# Calculated bulk modulus, Young's modulus and mean nearest-neighbour distance of crystals that contain nickel

For 10 crystals that contain nickel, the bulk modulus, Young's modulus and mean nearest-neighbour distance given below were obtained from PET-OMat-S calculations performed with UPET 0.3.1.

```
crystal	structure	bulk modulus (GPa)	Young's modulus (GPa)	mean nearest-neighbour distance (Å)
Fe3Ni5	Amm2	240.90	271	2.441
Co2Ni9Pt	P4/mmm	197.54	238	2.475
FeNi6Pt	P4/mmm	193.04	232	2.497
Al2CoNi	P2/m	164.19	182	2.475
NiPd3Pt4Si8	Pm	158.19	165	2.413
ZnNi2Ge	Heusler	146.12	93	2.516
AlNiCu	Cm	142.00	138	2.475
NiCu2Ag	I-4m2	141.56	119	2.631
LaNi3Sn2	P6/mmm	101.50	118	2.705
LaGaNi2Si	I4mm	101.18	72	2.506
```

The Young's modulus tends to be lower where the mean nearest-neighbour distance is larger, although the trend is not strict. An exception is Co2Ni9Pt: its mean nearest-neighbour distance (2.475 Å) is larger than that of NiPd3Pt4Si8 (2.413 Å), yet its Young's modulus (238 GPa) is higher than that of NiPd3Pt4Si8 (165 GPa). Of all entries, LaNi3Sn2 shows the largest mean nearest-neighbour distance, 2.705 Å, and NiPd3Pt4Si8 the smallest, 2.413 Å. For FeNi6Pt and LaGaNi2Si, the mean nearest-neighbour distance is almost equal (2.497 Å and 2.506 Å), but the Young's modulus is 232 GPa and 72 GPa, respectively.